# Computed values of density and volume per atom for crystals of space group Cmme

I used SIESTA with AM05 to calculate the density and volume per atom for 6 crystals of space group Cmme. The table gives the values I obtained.

```
crystal    density (g/cm³)  volume per atom (Å³)
Mg3AsP                2.58                23.054
NaAuO                 6.97                18.735
NaAgAu2O2             8.58                17.950
Zn3AsP                5.26                19.071
TaNb                 12.88                17.647
Cd3AsP                5.98                24.616
```

At the top of the range for volume per atom is Cd3AsP with 24.616 Å³, and at the bottom is TaNb with 17.647 Å³. In general I found that a larger volume per atom goes together with a lower density, but not in every case. For Cd3AsP and Mg3AsP, the relation is reversed. The volume per atom of Cd3AsP is larger (24.616 Å³ against 23.054 Å³), but its density is higher (5.98 g/cm³ against 2.58 g/cm³). The higher density of Cd3AsP compared with Mg3AsP comes from its heavier atoms, 88.6 u on average against 35.8 u. This more than makes up for its larger volume per atom, since density is mean atomic mass over volume per atom.